## Surface energy, minimum direct gap and electron affinity of films that contain hafnium: calculated values

This table collects surface energy, minimum direct gap and electron affinity for 9 films that contain hafnium, all obtained from PBEsol calculations in GPAW.

| crystal | crystal structure | film | surface energy (J/m²) | minimum direct gap (eV) | electron affinity (eV) |
|---|---|---|---|---|---|
| HfPt2TeSe5(010) | Cm | 3.8 Å | 0.516 | 0.526 | 4.9 |
| HfGeTe4(110) | Cmc2_1 | 11.5 Å | 0.633 | 0.622 | 4.2 |
| HfGeO4(100) | Cmmm | 9.8 Å | 1.128 | 0.705 | 7.0 |
| Hf3SiO8(010) | Cmmm | 9.9 Å | 1.141 | 2.123 | 5.0 |
| Sr2HfTiO6(100) | I4/m | 11.2 Å | 1.190 | 3.056 | 3.2 |
| BaSrHfTiO6(100) | I-4 | 11.4 Å | 1.202 | 2.903 | 3.2 |
| HfTiO4(100) | C2/m | 10.0 Å | 1.273 | 2.181 | 4.0 |
| HfSO(001) | P2_13 | 5.6 Å | 1.425 | 2.675 | 3.2 |
| Zr4HfO10(100) | I4/m | 8.0 Å | 2.483 | 0.848 | 3.2 |

The surface energy ranges from 0.516 J/m² for HfPt2TeSe5(010) to 2.483 J/m² for Zr4HfO10(100). As a rule, the surface energy is lower for the crystals whose electron affinity is larger.

Compare HfGeO4(100) and HfPt2TeSe5(010). The electron affinity is 7.0 eV for HfGeO4(100) and 4.9 eV for HfPt2TeSe5(010), and the surface energy is 1.128 J/m² for HfGeO4(100) and 0.516 J/m² for HfPt2TeSe5(010). The crystal with the larger electron affinity thus has the higher surface energy, against the tendency. Hf3SiO8(010) also runs against the tendency. Its electron affinity is larger than that of HfGeTe4(110) (5.0 eV against 4.2 eV), yet its surface energy is higher than that of HfGeTe4(110) (1.141 J/m² against 0.633 J/m²).